For 13 crystals of space group P6_3/mmc, the mean nearest-neighbour distance and density given below were calculated with r2SCAN, using GPAW.

```
crystal   mean nearest-neighbour distance (Å)  density (g/cm³)
Nb4AlC3                                  2.28             6.98
SnTe                                     3.11             5.07
Cs3AuTe                                  3.73             3.77
Li2MgPb                                  2.86             4.52
Sc2In                                    2.98             4.93
SrIn2As2                                 2.80             5.46
AlMo4C3                                  2.21             7.68
GeTe                                     2.91             5.00
AgC                                      1.95             6.52
PbTe                                     3.17             6.49
ZrOs2                                    2.70            15.67
Cs3Bi                                    3.96             4.58
WMo3C4                                   2.20            10.32
```

The mean nearest-neighbour distance tends to fall as the density rises across the table. Although PbTe has a higher density than Li2MgPb (6.49 g/cm³ and 4.52 g/cm³), its mean nearest-neighbour distance of 3.17 Å is larger than the 2.86 Å of Li2MgPb.

Moving one element down its group gives the series GeTe 5.00 g/cm³, SnTe 5.07 g/cm³, PbTe 6.49 g/cm³, along which the density rises throughout. The density is highest for ZrOs2, at 15.67 g/cm³, and lowest for Cs3AuTe, at 3.77 g/cm³. AgC and PbTe have nearly the same density (6.52 g/cm³ and 6.49 g/cm³) but clearly different values of mean nearest-neighbour distance (1.95 Å and 3.17 Å).